Below are the density and mean nearest-neighbour distance for 13 crystals that contain tantalum, calculated with SevenNet-l3i5 as implemented in SevenNet 0.13.0. The mean atomic mass given in the table is derived from the formula alone.

```
crystal              density (g/cm³)  mean atomic mass (u)  mean nearest-neighbour distance (Å)
TiTa (P4/nmm)                 10.725                   114                                2.820
Ta2WMo (Heusler)              15.684                   160                                2.805
TaAs (NiAs type)              12.100                   128                                2.633
Ta2Al8NiCu (P4/mmm)            5.268                    58                                2.603
TaNb5Fe7 (R3m)                 9.310                    80                                2.576
TaWMo2As4 (P-6m2)              8.670                   107                                2.452
ScTaInC (P-6m2)                8.709                    88                                2.447
Ta3VC4 (Cmmm)                 12.341                    80                                2.193
Ta2N (CdI2 type)              15.308                   125                                2.182
Sr2TiTaO6 (P4/mmm)             6.403                    50                                2.145
TiTaV2C4 (P2/m)                7.956                    47                                2.123
TiTaV2C4 (P2/c)                7.952                    47                                2.112
TaNbAg2O6 (C2)                 5.747                    59                                2.009
```

Looking at the mean nearest-neighbour distance, the extremes are TiTa at 2.820 Å and TaNbAg2O6 at 2.009 Å. As a rough rule in this table, the mean nearest-neighbour distance is larger for crystals whose mean atomic mass is higher, although not every pair follows it. The trend breaks for Ta2N relative to Ta2Al8NiCu, where a higher mean atomic mass (125 u rather than 58 u) comes with a mean nearest-neighbour distance that is smaller, namely 2.182 Å rather than 2.603 Å. Ta2Al8NiCu and TaNbAg2O6 have nearly the same mean atomic mass (58 u and 59 u), yet their mean nearest-neighbour distance differs clearly, at 2.603 Å and 2.009 Å.